The table brings together 11 films that contain manganese and their mean nearest-neighbour distance, maximum atomic spin moment and surface energy, every figure the result of a calculation with PBEsol, run in GPAW.

```
crystal        crystal structure    film  mean nearest-neighbour distance (Å)  max. spin moment of an atom (μB)  surface energy (J/m²)
MnMo(010)                   Cmmm   4.2 Å                               2.4565                              1.24                    2.9
NbMn(010)                   Cmmm  13.4 Å                               2.5425                              1.59                    2.3
TaMn2Al(110)             Heusler   4.2 Å                               2.4433                              1.90                    2.6
MnGe(001)                  P2_13   4.7 Å                               2.3828                              2.75                    1.6
MnGa(110)                 P4/mmm  15.1 Å                               2.5903                              2.93                    1.7
Mn2Sb(100)                P4/nmm   7.7 Å                               2.5847                              3.18                    1.4
RbMnSb(100)               P4/nmm   9.2 Å                               2.8995                              3.53                    0.4
MnNi(110)              CsCl type  10.1 Å                               2.4451                              3.58                    2.0
MnNi2Sb(110)             Heusler   6.3 Å                               2.5199                              3.67                    1.3
MnFeNiPd(110)               Pmm2   8.5 Å                               2.4461                              3.68                    2.0
MnTe(110)              rock salt   5.9 Å                               2.7246                              3.95                    0.7
```

Of all the crystals here, MnMo(010) has the highest surface energy, at 2.9 J/m², and RbMnSb(100) the lowest surface energy, at 0.4 J/m². The surface energy and the maximum atomic spin moment pull in opposite directions for most of these crystals, a higher surface energy generally coming with a smaller maximum atomic spin moment.

One pair that breaks the pattern is MnFeNiPd(110) and Mn2Sb(100). Although MnFeNiPd(110) has a higher surface energy (2.0 J/m², compared with 1.4 J/m² for Mn2Sb(100)), its maximum atomic spin moment is larger (3.68 μB, compared with 3.18 μB). A further exception comes from MnNi(110) and MnGe(001). The surface energy of MnNi(110) is higher, 2.0 J/m² compared with 1.6 J/m², but its maximum atomic spin moment of 3.58 μB is larger than the 2.75 μB found for MnGe(001).